For a first look at crystals of space group R3m, the table shows the elastic constant C12, estimated Vickers hardness, elastic constant C33 and mean nearest-neighbour distance of 14 of them, as calculated with GFN1-xTB in tblite 0.8.0.

\begin{tabular}{lrrrr}
\hline
crystal & C12 (GPa) & estimated Vickers hardness (GPa) & C33 (GPa) & mean nearest-neighbour distance (Å) \\
\hline
B5P3N2 & 134 & 22.6 & 533.29 & 1.7499 \\
Si9Sn & 52 & 5.9 & 155.54 & 2.4264 \\
Si7Ge3 & 53 & 6.5 & 151.47 & 2.4359 \\
Si5Ge3Sn2 & 50 & 4.7 & 136.54 & 2.4745 \\
Si4Ge5Sn & 49 & 5.0 & 133.94 & 2.4674 \\
Si3Ge4Sn2C & 66 & 3.8 & 131.63 & 2.3949 \\
Ga5As2P3 & 41 & 5.3 & 124.76 & 2.4534 \\
Al7As5P2 & 48 & 4.6 & 124.76 & 2.3967 \\
Si2Ge2Sn & 52 & 4.1 & 124.11 & 2.4941 \\
Al2Ga3As2P3 & 43 & 5.2 & 122.93 & 2.4218 \\
GaIn4AsP4 & 48 & 3.7 & 117.47 & 2.5312 \\
Ga7As5P2 & 39 & 4.9 & 114.98 & 2.4704 \\
Al4GaAs5 & 46 & 4.3 & 114.73 & 2.4225 \\
In7As5P2 & 46 & 2.4 & 88.14 & 2.6064 \\
\hline
\end{tabular}

As a general tendency, the elastic constant C33 is higher where the estimated Vickers hardness is higher. Here is one case that does not fit: the estimated Vickers hardness is 4.9 GPa for Ga7As5P2 and 3.8 GPa for Si3Ge4Sn2C, while the elastic constant C33 is 114.98 GPa for Ga7As5P2 and 131.63 GPa for Si3Ge4Sn2C, so Ga7As5P2 has the lower elastic constant C33 of the two.

For Al7As5P2 4.6 GPa, Ga7As5P2 4.9 GPa, In7As5P2 2.4 GPa, where one element moves down its group and the rest stays the same, the estimated Vickers hardness does not follow a single direction. The estimated Vickers hardness runs from 2.4 GPa for In7As5P2 up to 22.6 GPa for B5P3N2.